What follows are calculated density of states near the Fermi level, work function and mean nearest-neighbour distance for 8 sheets that contain tellurium. I did the calculations in VASP at the LDA level.

```
crystal          form  DOS within 0.2 eV of the Fermi level (states/eV per atom)  work function (eV)  mean nearest-neighbour distance (Å)
Ce2TeI2  single layer                                                      3.134                 4.0                               3.0945
Bi2TeI2  single layer                                                      0.553                 4.7                               3.1701
TiTe2    single layer                                                      0.505                 5.0                               2.7249
TiTeSe   single layer                                                      0.454                 5.4                               2.5766
SiTe2    single layer                                                      0.443                 5.0                               2.6897
Ge2P2Te      2 layers                                                      0.384                 5.3                               2.4039
Al2TeI2  single layer                                                      0.351                 4.0                               2.8745
HfTe2    single layer                                                      0.316                 5.0                               2.8409
```

Where the mean nearest-neighbour distance is larger, the work function is mostly smaller. An exception I noticed is Bi2TeI2: its mean nearest-neighbour distance of 3.1701 Å is above the 2.8745 Å of Al2TeI2, but its work function, 4.7 eV, is larger than the 4.0 eV I get for Al2TeI2.